All values in the table are calculated. They cover the elastic constant C11, band gap and Debye temperature of 6 crystals that contain barium and come from r2SCAN runs in the unnamed code.

| crystal | C11 (GPa) | band gap (eV) | elastic Debye temperature (K) |
|---|---|---|---|
| BaS (rock salt) | 98 | 2.6 | 255 |
| BaSiO3 (cubic perovskite) | 290 | 2.3 | 684 |
| BaTiO3 (cubic perovskite) | 315 | 2.2 | 625 |
| BaTiSe3 (cubic perovskite) | 102 | 0.0 | 264 |
| BaGeO3 (cubic perovskite) | 276 | 0.0 | 596 |
| BaTiS3 (cubic perovskite) | 134 | 0.0 | 376 |

Crystals with a higher Debye temperature tend to have a higher elastic constant C11 as well. One exception is BaSiO3, whose Debye temperature of 684 K is higher than the 625 K of BaTiO3, whilst its elastic constant C11, 290 GPa, is lower than 315 GPa. The elastic constant C11 decreases step by step along BaTiO3 315 GPa, BaTiS3 134 GPa, BaTiSe3 102 GPa, in which only one element changes down its group.